**Lattice parameter a, density and minimum direct gap for a set of crystals of space group P3m1 that contain sulfur**

For 16 crystals of space group P3m1 that contain sulfur, the lattice parameter a, density and minimum direct gap were calculated with LDA, using SIESTA, and the results are collected in the following table.

| crystal | a (Å) | density (g/cm³) | minimum direct gap (eV) |
|---|---|---|---|
| W2SeS3 | 3.165 | 8.5 | 1.6 |
| Mo2SeS3 | 3.164 | 5.8 | 1.4 |
| Mg2TeS | 4.244 | 3.2 | 1.4 |
| W2Mo2Se5S3 | 3.217 | 7.8 | 1.3 |
| Cd4Pb2SeS5 | 4.153 | 5.6 | 1.2 |
| Mg3HgSe2S2 | 4.143 | 4.1 | 1.2 |
| ZrSnSeS3 | 3.661 | 4.8 | 1.2 |
| ZrSnSe2S2 | 3.704 | 5.2 | 1.1 |
| GaInS2 | 3.687 | 4.5 | 1.0 |
| ZrSnSe3S | 3.743 | 5.6 | 0.8 |
| Cd3SeS2 | 4.117 | 5.4 | 0.8 |
| ScGe2SbS5 | 3.760 | 4.3 | 0.7 |
| BeHgS2 | 3.623 | 6.2 | 0.7 |
| Ga4In4Se5S3 | 3.798 | 5.1 | 0.5 |
| BePbSeS | 3.735 | 5.9 | 0.4 |
| Mg5HgTe3S3 | 4.295 | 4.0 | 0.4 |

The largest lattice parameter a in the table is found for Mg5HgTe3S3, at 4.295 Å, and the smallest lattice parameter a for Mo2SeS3, at 3.164 Å. As a rule, though not without exceptions, the lattice parameter a is smaller for those crystals whose density is higher.

The trend does not hold for Cd4Pb2SeS5 and GaInS2: although Cd4Pb2SeS5 has the higher density of the two (5.6 g/cm³ against 4.5 g/cm³), its lattice parameter a of 4.153 Å is larger than the 3.687 Å of GaInS2. The 3 crystals that contain magnesium have a mean lattice parameter a of 4.227 Å, whereas the mean for the others is 3.656 Å.

It is known that LDA tends to give slightly smaller volumes than measured. The densities are correspondingly slightly too high.